Computed formation energy and band gap of crystals of space group Pnma that contain sulfur

This table covers 7 crystals of space group Pnma that contain sulfur. The columns give formation energy and band gap, calculated with PBE+D3(BJ) using Quantum ESPRESSO.

```json
[
  {"crystal": "Sb2Se2S", "formation energy (eV/atom)": -0.29, "band gap (eV)": 0.9},
  {"crystal": "CuSbS2", "formation energy (eV/atom)": -0.33, "band gap (eV)": 0.7},
  {"crystal": "Sb2SeS2", "formation energy (eV/atom)": -0.34, "band gap (eV)": 0.9},
  {"crystal": "Sb2S3", "formation energy (eV/atom)": -0.39, "band gap (eV)": 1.2},
  {"crystal": "SbSI", "formation energy (eV/atom)": -0.55, "band gap (eV)": 1.6},
  {"crystal": "BiSI", "formation energy (eV/atom)": -0.65, "band gap (eV)": 1.7},
  {"crystal": "BiSCl", "formation energy (eV/atom)": -0.80, "band gap (eV)": 1.8}
]
```

Of all entries, Sb2Se2S has the highest formation energy (-0.29 eV/atom). BiSCl has the lowest (-0.80 eV/atom). As a tendency, a higher formation energy goes with a smaller band gap. One exception involves Sb2Se2S and CuSbS2. Of the two, Sb2Se2S has the higher formation energy, -0.29 eV/atom to -0.33 eV/atom. Its band gap, at 0.9 eV, is larger than the 0.7 eV of CuSbS2.

Band gaps calculated with PBE+D3(BJ) are usually smaller than measured ones.